# Degree of spin polarisation near the Fermi level and density of states near the Fermi level of crystals with the cubic perovskite structure

Below are the degree of spin polarisation near the Fermi level and density of states near the Fermi level of 6 crystals with the cubic perovskite structure. The values come from LDA calculations done in SIESTA, not from measurement. We did not relax the structures with the same method: that step was done with PBEsol. Keep in mind that the mean atomic mass comes from the formula alone, not from the calculations.

| crystal | degree of spin polarisation (%) | DOS within 0.2 eV of the Fermi level (states/eV per atom) | mean atomic mass (u) |
|---|---|---|---|
| RuPbO3 | 3.5 | 0.8 | 71.25 |
| BaRuO3 | 3.9 | 0.8 | 57.28 |
| CaRuO3 | 12.8 | 0.8 | 37.83 |
| GaCoO3 | 61.6 | 0.7 | 35.33 |
| AlCoO3 | 62.9 | 0.7 | 26.78 |
| InCoO3 | 71.0 | 0.7 | 44.35 |

As a rule, the degree of spin polarisation near the Fermi level tends to be lower where the density of states near the Fermi level is higher. The degree of spin polarisation near the Fermi level ranges from 3.5 % for RuPbO3 to 71.0 % for InCoO3.